**Crystals that contain silver: elastic constant C11, shear modulus and Fermi velocity**

This table contains the elastic constant C11, shear modulus and Fermi velocity of 11 crystals that contain silver. All values were obtained from calculations with PBEsol in Quantum ESPRESSO 7.5.

| crystal | C11 (GPa) | shear modulus (GPa) | mean Fermi velocity (×10⁵ m/s) |
|---|---|---|---|
| TaCo2Ag (P4/mmm) | 359.1 | 109.6 | 4.170 |
| AgRu (P4/mmm) | 318.4 | 62.0 | 3.763 |
| ZrAg (P4/nmm) | 164.1 | 53.8 | 4.956 |
| Al3Ag (P-6m2) | 143.0 | 35.4 | 10.742 |
| InAgSe2 (R-3m) | 112.9 | 19.6 | 4.746 |
| Cd2AgAu (Heusler) | 112.6 | 18.7 | 14.675 |
| YAg2 (I4/mmm) | 106.6 | 33.6 | 5.731 |
| LiInAgPd (F-43m) | 101.2 | 21.0 | 10.630 |
| MgCdAg2 (Heusler) | 93.0 | 24.7 | 13.788 |
| Li2AgSn (F-43m) | 69.9 | 27.4 | 10.279 |
| Li2AgAu (Heusler) | 64.0 | 15.8 | 9.832 |

In most cases, a higher elastic constant C11 is accompanied by a higher shear modulus. Compared with Li2AgSn, Cd2AgAu has the higher elastic constant C11 (112.6 GPa against 69.9 GPa) and nevertheless the lower shear modulus (18.7 GPa against 27.4 GPa), contrary to the tendency.